Crystals that contain palladium and their calculated Fermi velocity and density of states near the Fermi level

The Fermi velocity and density of states near the Fermi level of 17 crystals that contain palladium were calculated with r2SCAN, using GPAW, and are collected in the table. Geometries were taken from a prior relaxation with PBEsol. The mean atomic mass follows from the formula alone and was not calculated.

```
crystal            mean Fermi velocity (×10⁵ m/s)  DOS within 0.2 eV of the Fermi level (states/eV per atom)  mean atomic mass (u)
PdPt2 (P-3m1)                                 3.7                                                       1.68                   166
PdPt (P4/mmm)                                 3.6                                                       1.67                   151
Ni2Pd (P-3m1)                                 3.3                                                       1.16                    75
FeCo2Pd (P4/mmm)                              4.3                                                       0.74                    70
Fe2Pd (Immm)                                  4.1                                                       0.72                    73
AuPd (CsCl type)                              5.1                                                       0.60                   152
LiHfPd2 (Heusler)                             6.3                                                       0.56                   100
HfGaPd2 (Heusler)                             4.7                                                       0.53                   115
Al2CuPd (P-3m1)                               8.7                                                       0.42                    56
PdGe (CsCl type)                              8.7                                                       0.42                    90
InPd3 (I4/mmm)                                7.1                                                       0.37                   109
CuAgPdBi (P3m1)                               8.0                                                       0.36                   122
Li2GaPd (F-43m)                               9.1                                                       0.34                    48
Au3Pd (I4/mmm)                               10.0                                                       0.30                   174
NiPdSi2 (P4mm)                                6.7                                                       0.26                    55
LiMgPdSn (F-43m)                             10.2                                                       0.25                    64
ZnPd (P4/mmm)                                12.1                                                       0.20                    86
```

With 1.68 states/eV per atom, PdPt2 shows the highest density of states near the Fermi level of the crystals listed, whereas ZnPd shows the lowest density of states near the Fermi level, 0.20 states/eV per atom. A higher Fermi velocity generally goes with a lower density of states near the Fermi level in this set. Comparing Al2CuPd with NiPdSi2 gives a counterexample. The Fermi velocity of Al2CuPd (8.7 ×10⁵ m/s) exceeds that of NiPdSi2 (6.7 ×10⁵ m/s), while the density of states near the Fermi level of Al2CuPd (0.42 states/eV per atom) is higher than that of NiPdSi2 (0.26 states/eV per atom).